Calculated with PBE in CP2K, the work function and density of states near the Fermi level of 19 films with (001) faces that contain germanium are set out below. The geometries were taken from an earlier relaxation with PBEsol.

```
crystal           crystal structure                     film  work function (eV)  DOS within 0.2 eV of the Fermi level (states/eV per atom)
CoPtSiGe(001)                  P2_1                   16.5 Å               5.213                                                       0.40
Pt2W5Si5Ge3(001)                  –  12 Å, Pt at the surface               5.050                                                       0.57
Mn2AlGaGe2(001)                   –  12 Å, Ga at the surface               4.903                                                       0.44
MnAlGe(001)                       –  12 Å, Al at the surface               4.858                                                       0.43
Si3GeC6(001)                      –   8 Å, Ge at the surface               4.811                                                       0.34
CoNiSiGe(001)                  P2_1                    4.5 Å               4.692                                                       0.63
NiRuGe2(001)                 P2_1/m                    6.3 Å               4.623                                                       0.51
Mn2AlInGe2(001)                   –  12 Å, In at the surface               4.592                                                       0.52
Ni2SiGe(001)                   P2_1                    9.2 Å               4.585                                                       0.32
NiPdSiGe(001)                P2_1/m                   18.0 Å               4.559                                                       0.36
Hf3Co2Ge3(001)                 Cmcm                    6.6 Å               4.463                                                       0.96
NiGe(001)                         –  12 Å, Ge at the surface               4.434                                                       0.46
Ni3SiGe2(001)                     –   9 Å, Si at the surface               4.431                                                       0.46
Ta3Si2Ge4(001)                 C222                    6.7 Å               4.414                                                       0.98
WSiGe(001)                        –  12 Å, Ge at the surface               4.358                                                       0.62
W3Si4Ge2(001)                  C2/m                   13.5 Å               4.123                                                       0.46
AlNi4Ge3(001)                     –  12 Å, Al at the surface               4.023                                                       0.33
MoGe2(001)                     Pnma                   12.8 Å               4.001                                                       0.37
MgMn2AlGe2(001)                   –  12 Å, Mg at the surface               3.735                                                       0.40
```

The values of work function span the interval between MgMn2AlGe2(001), with 3.735 eV, and CoPtSiGe(001), with 5.213 eV. Judged from this table, density of states near the Fermi level and work function are not related in any obvious manner.